**Crystals that contain magnesium, with density and band gap**

Listed: density and band gap of 16 crystals that contain magnesium, computed with r2SCAN+rVV10 in the unnamed code.

```
crystal       structure  density (g/cm³)  band gap (eV)
SrMgNb2Pb2O9      P-3m1            7.356           3.29
BaMg4Si3         P4/mmm            2.921           0.00
Mg3ZnO4           Pm-3m            4.494           3.06
MgZnSi2N4            Pc            4.037           4.06
MgGe2SnO5          P3m1            4.596           0.36
MgPbS2           I4/mcm            5.678           0.30
Mg5TeSe3S          Imm2            3.233           2.37
CaMgCl4           P-3m1            2.307           5.51
MgPbSe2           P-6m2            4.874           0.00
Mg5CdPb6O12        I4mm            6.574           1.60
MgMn2O8           P-3m1            3.040           1.75
MgVO3              Cmcm            2.971           1.80
MgB2             P6/mmm            2.671           0.00
MgCdTe2           P-4m2            4.788           2.01
MgZrGe2O5          P3m1            4.163           1.30
MgSc          CsCl type            2.486           0.00
```

SrMgNb2Pb2O9 has the highest density in the table, at 7.356 g/cm³. CaMgCl4 has the lowest, at 2.307 g/cm³. No consistent trend links the band gap to the density across these crystals. The mean density is 6.120 g/cm³ for the 4 crystals that contain lead and 3.476 g/cm³ for all others.